**Computed band gaps of crystals that contain selenium**

Here are 14 crystals that contain selenium with their band gaps, calculated with r2SCAN+D3(BJ) using GPAW 26.7.0. Before these calculations, I relaxed the structures with PBEsol. The average atomic mass column needs no calculation beyond the formula itself.

| crystal | structure | band gap (eV) | mean atomic mass (u) |
|---|---|---|---|
| SnSe2 | rutile | 0.000 | 92 |
| TeSe | P4/mmm | 0.000 | 103 |
| Cd5TeSe4 | Imm2 | 0.859 | 101 |
| Cd2TeSe | P-4m2 | 0.969 | 108 |
| CdSe | wurtzite | 1.129 | 96 |
| NaBiSe2 | R3m | 1.483 | 97 |
| Mg2HgSeS2 | P3m1 | 1.529 | 65 |
| AlGaSe3 | Cc | 2.013 | 67 |
| Zn4Se3S | P-4m2 | 2.076 | 66 |
| Ga4SeS3 | Pm | 2.142 | 57 |
| Sr2TeSe | P4/mmm | 2.260 | 95 |
| Mg5TeSe4 | Imm2 | 2.611 | 57 |
| SrSe | rock salt | 2.618 | 83 |
| Na2Se | antifluorite | 2.687 | 42 |

There is a tendency for a larger band gap to come with a lower mean atomic mass. Against this, Sr2TeSe has a larger band gap than Mg2HgSeS2 (2.260 eV against 1.529 eV), while its mean atomic mass is higher: 95 u against 65 u.